A comparison of mean nearest-neighbour distance and density of states near the Fermi level across crystals of space group Fm-3m

For 12 crystals of space group Fm-3m, the mean nearest-neighbour distance and density of states near the Fermi level were calculated with LDA, using VASP, and the results are collected in the following table.

\begin{tabular}{lrr}
\hline
crystal & mean nearest-neighbour distance (Å) & DOS within 0.2 eV of the Fermi level (states/eV per atom) \\
\hline
K2WCl6 & 2.5602 & 0.91 \\
K2TaCl6 & 2.5933 & 0.68 \\
Ba2SbPTe6 & 2.9054 & 0.68 \\
Ba2SbPSe6 & 2.6861 & 0.66 \\
Ba2TaRuO6 & 2.1530 & 0.46 \\
Ba2SbPS6 & 2.5326 & 0.45 \\
Ba2GaSbS6 & 2.6074 & 0.45 \\
In3Au & 3.0611 & 0.39 \\
TaW3 & 2.7410 & 0.38 \\
Cu3Sb & 2.6307 & 0.31 \\
Ba2TiTaO6 & 2.1611 & 0.20 \\
Zn2Ni6C & 1.9901 & 0.18 \\
\hline
\end{tabular}

The density of states near the Fermi level is highest for K2WCl6, at 0.91 states/eV per atom, and lowest for Zn2Ni6C, at 0.18 states/eV per atom. Comparing the density of states near the Fermi level with the mean nearest-neighbour distance across the table reveals no consistent pattern. The series Ba2SbPS6 0.45 states/eV per atom, Ba2SbPSe6 0.66 states/eV per atom, Ba2SbPTe6 0.68 states/eV per atom, in which one element descends its group, shows a density of states near the Fermi level that increases throughout.